Table of Fermi velocity and density of states near the Fermi level for crystals of space group P4/mmm

Here are calculated Fermi velocity and density of states near the Fermi level for 7 crystals of space group P4/mmm. The calculations were done with LDA in GPAW with local orbitals. I used structures that had already been relaxed with r2SCAN. The mean atomic mass is not a calculated result. It follows from the formula.

```
crystal	mean atomic mass (u)	mean Fermi velocity (×10⁵ m/s)	DOS within 0.2 eV of the Fermi level (states/eV per atom)
LiZnH2	19	9.2	0.2
ZnCuH2	33	9.5	0.2
ZrTiCN	41	6.0	0.3
ZnAgH2	44	11.4	0.2
Al2TeS	53	8.7	0.3
Ga2TeS	75	8.9	0.4
Hg2TeS	140	6.3	0.5
```

Of all entries, ZnAgH2 has the highest Fermi velocity, at 11.4 ×10⁵ m/s, and ZrTiCN has the lowest, at 6.0 ×10⁵ m/s. Where the density of states near the Fermi level is higher, the Fermi velocity is usually lower. Ga2TeS does not fit the trend. Compared with ZrTiCN, its density of states near the Fermi level is higher (0.4 states/eV per atom against 0.3 states/eV per atom), while its Fermi velocity is higher (8.9 ×10⁵ m/s against 6.0 ×10⁵ m/s). Mean Fermi velocity: 10.0 ×10⁵ m/s for the 3 crystals that contain zinc, 7.5 ×10⁵ m/s for all others.